**Crystals of space group R-3m: density and volume per atom**

Calculated values of the density and volume per atom for 13 crystals of space group R-3m are collected in the table. The calculations used PBE in VASP. One column is not a calculated result: the mean atomic mass, which is fixed by the formula.

```
crystal,mean atomic mass (u),density (g/cm³),volume per atom (Å³)
ScAl6InN8,27.1,4.8,9.390
CaMg,32.2,1.6,32.953
Mn2Ni3O5,36.6,6.1,9.995
HfTi6C7,39.3,6.2,10.532
Ni3RuSi8,41.8,5.0,13.841
Ti2Ni3S2,48.0,5.8,13.640
Na2ICl,52.1,3.0,28.760
Ge3SnBi4O14,63.5,8.2,12.803
LaYN2,64.0,6.4,16.646
Hf5GeN8,76.9,9.9,12.911
CoMo,77.4,9.6,13.330
La2AlRu3,101.3,8.7,19.261
Cd3Pb,136.1,8.7,25.850
```

On the whole, the density is higher where the mean atomic mass is higher. The tendency does not hold for Na2ICl and Mn2Ni3O5: Na2ICl has the higher mean atomic mass, 52.1 u against 36.6 u, but a lower density, 3.0 g/cm³ against 6.1 g/cm³. In this pair the less dense crystal is Na2ICl, despite its heavier atoms. Each atom takes up more room (28.760 Å³ against 9.995 Å³ for Mn2Ni3O5), and because density is mean atomic mass divided by volume per atom, that explains the result. The density ranges from 1.6 g/cm³ for CaMg to 9.9 g/cm³ for Hf5GeN8.